**Formation energy, maximum atomic spin moment and degree of spin polarisation near the Fermi level of crystals that contain lanthanum**

Listed below are 12 crystals that contain lanthanum with their formation energy, maximum atomic spin moment and degree of spin polarisation near the Fermi level, as calculated with PBEsol in SIESTA.

| crystal | formation energy (eV/atom) | max. spin moment of an atom (μB) | degree of spin polarisation (%) |
|---|---|---|---|
| LaCoCuGe2 (I-4m2) | -0.5048 | 0.83 | 38.40 |
| LaCoP3 (C2/m) | -0.4645 | 0.45 | 2.90 |
| LaScNiO4 (I4mm) | -2.6150 | 0.36 | 60.15 |
| LaCoAsO (P4/nmm) | -1.8787 | 0.44 | 17.52 |
| LaSc2TiO6 (P-3m1) | -3.3209 | 0.90 | 90.82 |
| LaCrAsO (P4/nmm) | -1.7927 | 2.40 | 30.98 |
| LaFe2SbO6 (R3) | -1.9288 | 3.49 | 99.68 |
| LaV2BiO6 (R32) | -2.4986 | 1.63 | 91.77 |
| La2Co3 (Cmce) | -0.0111 | 0.74 | 30.63 |
| LaTiAl2O6 (P-3m1) | -2.9675 | 0.90 | 83.85 |
| LaCrGe3 (P6_3/mmc) | -0.4823 | 1.58 | 48.32 |
| LaMnZn2 (P4/mmm) | 0.0277 | 3.35 | 14.92 |

The highest degree of spin polarisation near the Fermi level was calculated for LaFe2SbO6, at 99.68 %, and the lowest degree of spin polarisation near the Fermi level for LaCoP3, at 2.90 %. The crystals with the higher formation energy generally had the lower degree of spin polarisation near the Fermi level. Not every crystal followed this tendency. LaFe2SbO6, with a formation energy of -1.9288 eV/atom, had a higher formation energy than LaTiAl2O6 (-2.9675 eV/atom), yet its degree of spin polarisation near the Fermi level of 99.68 % was higher than the 83.85 % of LaTiAl2O6. For the 4 crystals that contain cobalt, the mean degree of spin polarisation near the Fermi level came to 22.36 %. The remaining crystals averaged 65.06 %.